## The Young's modulus and minimum optical phonon frequency of crystals of space group Amm2

Below are the Young's modulus and minimum optical phonon frequency of 10 crystals of space group Amm2. All values come from calculations with PET-OMat-S in UPET.

```json
[
  {"crystal": "AlGa2InSb4", "Young's modulus (GPa)": 61, "min. optical phonon at Γ (cm⁻¹)": 31},
  {"crystal": "MnCu7Sb4", "Young's modulus (GPa)": 95, "min. optical phonon at Γ (cm⁻¹)": 57},
  {"crystal": "Pd5IrSi2Ge", "Young's modulus (GPa)": 129, "min. optical phonon at Γ (cm⁻¹)": 52},
  {"crystal": "Ni5AgSn2", "Young's modulus (GPa)": 141, "min. optical phonon at Γ (cm⁻¹)": 71},
  {"crystal": "ZrTiCr2Fe2", "Young's modulus (GPa)": 147, "min. optical phonon at Γ (cm⁻¹)": 100},
  {"crystal": "MnFeCo3Pd3", "Young's modulus (GPa)": 165, "min. optical phonon at Γ (cm⁻¹)": 81},
  {"crystal": "TiAl4Ni", "Young's modulus (GPa)": 171, "min. optical phonon at Γ (cm⁻¹)": 124},
  {"crystal": "HfTiSi4", "Young's modulus (GPa)": 216, "min. optical phonon at Γ (cm⁻¹)": 142},
  {"crystal": "FePdB2", "Young's modulus (GPa)": 236, "min. optical phonon at Γ (cm⁻¹)": 155},
  {"crystal": "Ti3VW2N6", "Young's modulus (GPa)": 404, "min. optical phonon at Γ (cm⁻¹)": 136}
]
```

- The minimum optical phonon frequency ranges from 31 cm⁻¹ for AlGa2InSb4 to 155 cm⁻¹ for FePdB2.
- On the whole, the Young's modulus and the minimum optical phonon frequency rise together: where the Young's modulus is higher, the minimum optical phonon frequency is mostly higher too.
- The trend does not hold for Pd5IrSi2Ge and MnCu7Sb4. Although Pd5IrSi2Ge has the higher Young's modulus, 129 GPa compared with 95 GPa, its minimum optical phonon frequency of 52 cm⁻¹ is lower than that of MnCu7Sb4, 57 cm⁻¹.
- The 4 crystals that contain titanium have a mean minimum optical phonon frequency of 126 cm⁻¹. For the others, the mean is 74 cm⁻¹.

Whether every crystal here can be made is not something these calculations answer, and some exist only on paper.